Results for crystals that contain cobalt: volume per atom and minimum optical phonon frequency

We calculated volume per atom and minimum optical phonon frequency for 11 crystals that contain cobalt. All values come from MACE-MPA-0 calculations carried out in MACE.

```
crystal            volume per atom (Å³)  min. optical phonon at Γ (cm⁻¹)
Pr2ZrCoO6 (Fm-3m)                 13.03                           -265.1
Co2Si2Ge (I4/mmm)                 13.99                           -123.1
Fe3Co3Ni4 (P4mm)                  11.25                             65.6
MnFeCo2 (Imm2)                    11.57                            108.0
Mn3Co3Ni4 (P4mm)                  11.47                             67.0
Co2RuSi (Heusler)                 11.93                             86.9
La2CoSnO6 (Fm-3m)                 13.04                           -261.6
FeCo2WP2 (Pmc2_1)                 11.34                             98.5
Fe2CoPtB2 (Fmm2)                   9.80                             41.1
Li2MnCoP2 (P-4m2)                 13.41                            176.8
Co4NiSi10 (Immm)                  13.03                             93.6
```

Sorting the crystals by volume per atom does not bring any clear order into their minimum optical phonon frequencies. Of all the entries, Co2Si2Ge reaches the largest volume per atom and Fe2CoPtB2 the smallest, with 13.99 Å³ and 9.80 Å³ respectively. In the table of phonon frequencies below, a negative value stands for an imaginary frequency, which means that the structure is not stable in this form. It should be kept in mind that these calculations say nothing about whether each crystal can actually be made. Some of them are known only on paper.